**Computed density and lattice parameter a across crystals of space group P4mm that contain nitrogen**

For each of 9 crystals of space group P4mm that contain nitrogen, the density and lattice parameter a were calculated with PBE, using VASP, and are entered in the table.

```
crystal	density (g/cm³)	a (Å)
Y3Sc2GaN6	5.396	3.361
Ti2HgN2	6.248	3.905
Y3GaIn2N6	6.628	3.421
ZrHfTi2N4	8.023	3.142
V2CrWN2	9.627	2.907
Nb2CrWN2	10.460	3.063
Cr2WMoN2	10.595	2.971
Ta3Cr3W2N4	13.560	3.026
Ta2CrWN2	14.561	3.056
```

There is a general tendency here for a larger lattice parameter a to go with a lower density. Compare Ta2CrWN2 with V2CrWN2: Ta2CrWN2 has the larger lattice parameter a (3.056 Å against 2.907 Å) but the higher density (14.561 g/cm³ against 9.627 g/cm³). Ti2HgN2 has the largest lattice parameter a, at 3.905 Å. V2CrWN2 has the smallest, at 2.907 Å.

Densities from PBE are usually slightly too low, since its volumes come out slightly too large.